Mean nearest-neighbour distance, density and elastic constant C12 of crystals of three elements

In this table, 7 crystals of three elements appear with their mean nearest-neighbour distance, density and elastic constant C12. None of the numbers were measured. All were calculated with PBEsol in VASP.

| crystal | mean nearest-neighbour distance (Å) | density (g/cm³) | C12 (GPa) |
|---|---|---|---|
| B3P2N (P3m1) | 1.77 | 3.091 | 121.5 |
| SiSnC2 (P6_3mc) | 1.95 | 5.436 | 96.1 |
| Hf3TiN4 (P4/mmm) | 2.17 | 12.160 | 234.8 |
| InHgO (P4/mmm) | 2.42 | 9.713 | 76.0 |
| CdHg4Te5 (I-4m2) | 2.82 | 7.462 | 23.6 |
| Rb4ZrSe4 (P-43m) | 2.94 | 3.747 | 8.6 |
| Ba3PbS4 (Pm-3m) | 3.13 | 5.060 | 16.6 |

At the top end of the elastic constant C12 range stands Hf3TiN4 with 234.8 GPa. The bottom end is Rb4ZrSe4 with 8.6 GPa. A larger mean nearest-neighbour distance usually comes with a lower elastic constant C12 in this table, with some exceptions. For Hf3TiN4 and B3P2N the tendency is reversed: mean nearest-neighbour distance 2.17 Å against 1.77 Å, elastic constant C12 234.8 GPa against 121.5 GPa, so Hf3TiN4 has the larger mean nearest-neighbour distance but the higher elastic constant C12.